## Calculated values of minimum direct gaps for crystals of four elements

We calculated the minimum direct gaps of 8 crystals of four elements with LDA, running SIESTA, and the values are set out in the table below. The calculations started from structures that had already been relaxed with PBEsol. The column with the mean atomic mass did not come from the calculations but from the formulas.

```
crystal            minimum direct gap (eV)  mean atomic mass (u)
YSc4InN6 (Pm)                          0.4                    39
Sc3Hf2N3O4 (Immm)                      0.3                    50
Sc2SiGeO7 (Cm)                         4.5                    28
SrZrAl2O6 (R32)                        3.5                    33
Ga2InBN4 (Cm)                          1.3                    40
NbPb2SbO6 (Amm2)                       0.8                    73
K2GaAgF6 (Fm-3m)                       1.9                    37
CaMoSnO6 (P312)                        2.1                    39
```

Crystals with a larger minimum direct gap tended to have a lower mean atomic mass. An exception was found in Ga2InBN4 and YSc4InN6. Although the minimum direct gap was larger for Ga2InBN4 (1.3 eV) than for YSc4InN6 (0.4 eV), the mean atomic mass of Ga2InBN4 was higher: 40 u against 39 u. The 3 crystals that contain nitrogen had a mean minimum direct gap of 0.7 eV, the others one of 2.6 eV.